# Selenium-doped crystals and their distance to the site's neighbours, gap between filled and empty levels and change in volume per atom

This table gives calculated distance to the site's neighbours, gap between filled and empty levels and change in volume per atom for 12 selenium-doped crystals. All values come from r2SCAN+D4 calculations that we run in the unnamed plane-wave code.

```
crystal      crystal structure                      defect  mean distance to neighbours (Å)  gap between filled and empty levels (eV)  change in volume (%)
Ag3AsS4                 Pmn2_1  Se-doped, cell of 32 atoms                            2.585                                      0.93                 0.722
InGaZnO4                   R3m  Se-doped, cell of 28 atoms                            2.226                                      0.00                 0.678
CaCu2S2                  P-3m1  Se-doped, cell of 45 atoms                            2.484                                      1.65                 0.774
In3AsP2                   P3m1  Se-doped, cell of 24 atoms                            2.742                                      0.00                 2.306
Zn2In2S5                   R3m  Se-doped, cell of 36 atoms                            2.335                                      0.38                 0.637
ZnO                  rock salt  Se-doped, cell of 54 atoms                            2.355                                      1.20                 3.347
LaCuO2                    R-3m  Se-doped, cell of 32 atoms                            2.082                                      2.48                 3.797
Mg2SiO4                 spinel  Se-doped, cell of 28 atoms                            2.120                                      2.97                 8.066
Ga3AsP2                     Cm  Se-doped, cell of 36 atoms                            2.530                                      0.00                 0.433
AlAgO2                    R-3m  Se-doped, cell of 52 atoms                            2.340                                      1.73                 3.402
Al2In2SbAs3               Pmm2  Se-doped, cell of 32 atoms                            2.663                                      0.00                 0.874
In2S3                     R-3c  Se-doped, cell of 40 atoms                            2.707                                      1.00                 0.712
```

Se-doped Mg2SiO4 has the largest change in volume per atom in the table (8.066 %), and Se-doped Ga3AsP2 has the smallest change in volume per atom (0.433 %). Most crystals follow one pattern here: the larger the gap between filled and empty levels, the larger the change in volume per atom. Compared with Se-doped In3AsP2, Se-doped In2S3 goes against the trend. It has a larger gap between filled and empty levels, 1.00 eV instead of 0.00 eV, and still its change in volume per atom of 0.712 % is smaller than the 2.306 % of Se-doped In3AsP2. We find a further exception in Se-doped Zn2In2S5 and Se-doped Al2In2SbAs3. Although Se-doped Zn2In2S5 has the larger gap between filled and empty levels (0.38 eV for Se-doped Zn2In2S5, 0.00 eV for Se-doped Al2In2SbAs3), its change in volume per atom of 0.637 % is smaller than the 0.874 % of Se-doped Al2In2SbAs3. If we split the table, the 5 crystals that contain oxygen reach a mean change in volume per atom of 3.858 %, and the rest reach 0.923 %.